7 crystals that contain tin, each with its mean nearest-neighbour distance, Grüneisen parameter, density and Debye temperature. The numbers come from my r2SCAN calculations in VASP.

| crystal | structure | mean nearest-neighbour distance (Å) | Grüneisen parameter at 300 K | density (g/cm³) | elastic Debye temperature (K) |
|---|---|---|---|---|---|
| BeSnP2 | I-42d | 2.2777 | 0.69 | 3.962 | 453.8 |
| BeSnAs2 | I-42d | 2.3643 | 0.73 | 5.172 | 350.8 |
| SnO2 | Pa-3 | 2.0820 | 1.16 | 7.554 | 583.8 |
| Si2SnPbO8 | Cmmm | 1.8426 | 1.28 | 6.852 | 630.5 |
| PtSnS4 | P2/m | 2.4225 | 1.41 | 6.042 | 289.5 |
| V2Sn | I4/mmm | 2.6441 | 1.68 | 7.774 | 418.3 |
| Ba2TiSnO6 | Fm-3m | 2.1727 | 1.75 | 6.644 | 563.1 |

- Where the mean nearest-neighbour distance is larger, the Debye temperature is mostly lower.
- One exception: V2Sn has a larger mean nearest-neighbour distance than BeSnAs2, 2.6441 Å against 2.3643 Å, but its Debye temperature is higher, 418.3 K against 350.8 K.
- Crystals that contain oxygen (3 of them) show a mean Debye temperature of 592.5 K. The others show 378.1 K.
- Of all entries, Si2SnPbO8 has the highest Debye temperature (630.5 K) and PtSnS4 the lowest (289.5 K).